Table of elastic constant C33 and longitudinal speed of sound for crystals of space group P3m1 that contain sulfur

This table holds calculated elastic constant C33 and longitudinal speed of sound for 16 crystals of space group P3m1 that contain sulfur, obtained with Stillinger-Weber in LAMMPS.

| crystal | C33 (GPa) | longitudinal speed of sound (km/s) |
|---|---|---|
| Cd4Se3S | 106.3 | 4.251 |
| Cd3Hg3Se5S | 94.9 | 3.579 |
| Hg4SeS3 | 100.2 | 3.461 |
| ZnCd5SeS5 | 123.5 | 4.883 |
| Hg3TeSeS | 82.3 | 3.002 |
| ZnCd2S3 | 133.5 | 5.226 |
| CdHg4S5 | 110.7 | 3.809 |
| Hg3Te2S | 76.1 | 2.951 |
| Hg2TeS | 82.8 | 2.994 |
| Zn5CdSe2S4 | 138.4 | 5.198 |
| Cd6TeSeS4 | 108.8 | 4.414 |
| Zn2Cd4Se5S | 100.0 | 4.305 |
| Cd5HgSe3S3 | 108.7 | 4.194 |
| Cd3Te2S | 87.0 | 3.765 |
| Cd8TeSe3S4 | 106.9 | 4.310 |
| Zn4SeS3 | 133.9 | 5.261 |

Zn4SeS3 had the highest longitudinal speed of sound, 5.261 km/s, and Hg3Te2S the lowest, 2.951 km/s. On the whole, the longitudinal speed of sound rose with the elastic constant C33, though not in every case.

CdHg4S5 and Zn2Cd4Se5S went against this. CdHg4S5 had the higher elastic constant C33, 110.7 GPa against 100.0 GPa, but its longitudinal speed of sound, 3.809 km/s, was lower than the 4.305 km/s of Zn2Cd4Se5S. Averaged over the 5 crystals that contain zinc, the longitudinal speed of sound was 4.975 km/s, compared with 3.703 km/s for the others.